**Calculated density of states near the Fermi level and distance to the site's neighbours for point defects in crystals that contain titanium**

Here we collect 13 point defects in crystals that contain titanium and list their density of states near the Fermi level and distance to the site's neighbours. All values were calculated with PBEsol, using the unnamed code.

| crystal | crystal structure | defect | DOS within 0.4 eV of the Fermi level (states/eV per atom) | mean distance to neighbours (Å) |
|---|---|---|---|---|
| TiC | rock salt | F-doped, cell of 54 atoms | 0.200 | 2.27 |
| ZrHfTi4N6 | C2/m | 16.7% C | 0.350 | 2.18 |
| Ti2AlN | P6_3/mmc | 25% Si | 0.439 | 2.80 |
| TiTa2Nb2N5 | C2/m | 10% O | 0.361 | 2.32 |
| TiTaSi4 | Amm2 | Zr-doped, cell of 30 atoms | 0.404 | 2.71 |
| TiSi2 | Fddd | V-doped, cell of 36 atoms | 0.352 | 2.62 |
| TiWO5 | Pmn2_1 | 5% F | 0.134 | 2.03 |
| Ti4HgPbC2 | P-6m2 | Ga-doped, cell of 32 atoms | 0.483 | 3.03 |
| ZrTiSi2 | Pmc2_1 | Al-doped, cell of 32 atoms | 0.385 | 2.68 |
| TiIr3 | Cu3Au type | V-doped, cell of 32 atoms | 0.685 | 2.68 |
| TiFe4Si3 | P4/mmm | N-doped, cell of 32 atoms | 0.380 | 2.31 |
| TiW7 | Cmmm | 3.57% Ta | 0.586 | 2.74 |
| HfTi7Si8 | Pm | 3.12% Al | 0.397 | 2.63 |

Of all the crystals listed, Ga-doped Ti4HgPbC2 has the largest distance to the site's neighbours (3.03 Å) and TiWO5 with 5% F the smallest (2.03 Å). On the whole, distance to the site's neighbours and density of states near the Fermi level move in the same direction here. Crystals with a larger distance to the site's neighbours mostly show a higher density of states near the Fermi level.

Ti2AlN with 25% Si and V-doped TiIr3 run against this: Ti2AlN with 25% Si has the larger distance to the site's neighbours (2.80 Å against 2.68 Å), yet its density of states near the Fermi level is lower (0.439 states/eV per atom against 0.685 states/eV per atom). With 2.71 Å and 2.68 Å, Zr-doped TiTaSi4 and V-doped TiIr3 are almost equal in distance to the site's neighbours, yet the density of states near the Fermi level is 0.404 states/eV per atom for Zr-doped TiTaSi4 and 0.685 states/eV per atom for V-doped TiIr3.